### Calculated elastic constant C11, elastic constant C44 and density of states near the Fermi level: crystals of space group P6/mmm

The table lists elastic constant C11, elastic constant C44 and density of states near the Fermi level for 7 crystals of space group P6/mmm, calculated with PBE in CP2K. Mean atomic masses are taken from the formulas, not from the calculations.

```
crystal  C11 (GPa)  mean atomic mass (u)  C44 (GPa)  DOS within 0.2 eV of the Fermi level (states/eV per atom)
HfB2         602.9                    67      263.9                                                      0.097
YB2          362.9                    37      161.6                                                      0.321
Li2Ag         49.3                    41        7.5                                                      0.330
TaB2         600.3                    68      218.0                                                      0.355
CaSi2         57.5                    32       36.4                                                      0.546
BaSi2         55.3                    64       40.9                                                      0.577
SrSi2         43.8                    48       38.2                                                      0.603
```

Crystals with a higher elastic constant C11 mostly have a higher elastic constant C44 as well. Compare Li2Ag and SrSi2: elastic constant C11 49.3 GPa against 43.8 GPa, elastic constant C44 7.5 GPa against 38.2 GPa. Here the higher elastic constant C11 comes with an elastic constant C44 that is lower.

Elastic constant C44: maximum 263.9 GPa (HfB2), minimum 7.5 GPa (Li2Ag). The 3 crystals that contain boron have a mean elastic constant C44 of 214.5 GPa, the others one of 30.8 GPa. Down one group, with the other element fixed, the elastic constant C44 increases step by step: CaSi2 36.4 GPa, SrSi2 38.2 GPa, BaSi2 40.9 GPa.